The following table holds the maximum shift of a host atom and defect formation energy of 19 tin interstitials. Each value was obtained from a PET-MAD-S 1.6 calculation in UPET.

| crystal | crystal structure | defect | max. shift of a host atom (Å) | defect formation energy (eV) |
|---|---|---|---|---|
| Cd6SnO8 | Fm-3m | Sn interstitial, cell of 31 atoms | 0.1 | 0.890 |
| Si3SnO8 | C2 | Sn interstitial, cell of 25 atoms | 1.9 | 1.335 |
| SiGe2SnO8 | C2 | Sn interstitial, cell of 25 atoms | 0.7 | 1.485 |
| CdSnTe2 | R-3m | Sn interstitial, cell of 29 atoms | 0.7 | 1.569 |
| Sn | P6_3/mmc | Sn interstitial, cell of 33 atoms | 2.0 | 1.995 |
| GeSn3 | P-4m2 | Sn interstitial, −1.6% biaxial strain in the (001) plane, cell of 33 atoms | 2.8 | 2.114 |
| YNbNi2Sn2 | R3m | Sn interstitial, cell of 25 atoms | 2.4 | 2.218 |
| AuSn2 | fluorite | Sn interstitial, cell of 25 atoms | 0.1 | 2.224 |
| Sn4As3 | R-3m | Sn interstitial, cell of 29 atoms | 1.6 | 2.366 |
| SnSe | rock salt | Sn interstitial, cell of 33 atoms | 0.5 | 2.608 |
| Al4Cu4PdSn | Cm | Sn interstitial, cell of 31 atoms | 2.3 | 2.662 |
| Cu2ZnSnS4 | I-4 | Sn interstitial, cell of 33 atoms | 1.9 | 2.727 |
| GeSn | zinc blende | Sn interstitial, cell of 33 atoms | 0.2 | 2.763 |
| Ge7Sn | P3m1 | Sn interstitial, cell of 33 atoms | 1.8 | 3.329 |
| Si3Ge4Sn | P3m1 | Sn interstitial, cell of 33 atoms | 1.8 | 3.345 |
| Si2GeSn | Pmm2 | Sn interstitial, cell of 33 atoms | 2.3 | 3.674 |
| Si2GeSnC2 | P3m1 | Sn interstitial, cell of 25 atoms | 2.2 | 5.619 |
| SnC | P3m1 | Sn interstitial, cell of 31 atoms | 0.9 | 6.034 |
| Si4SnC5 | I-4m2 | Sn interstitial, cell of 51 atoms | 1.1 | 11.485 |

Sorting the crystals by maximum shift of a host atom leaves their defect formation energies without a recognizable pattern. The defects are taken as neutral. Any atom added or removed is exchanged with its pure element.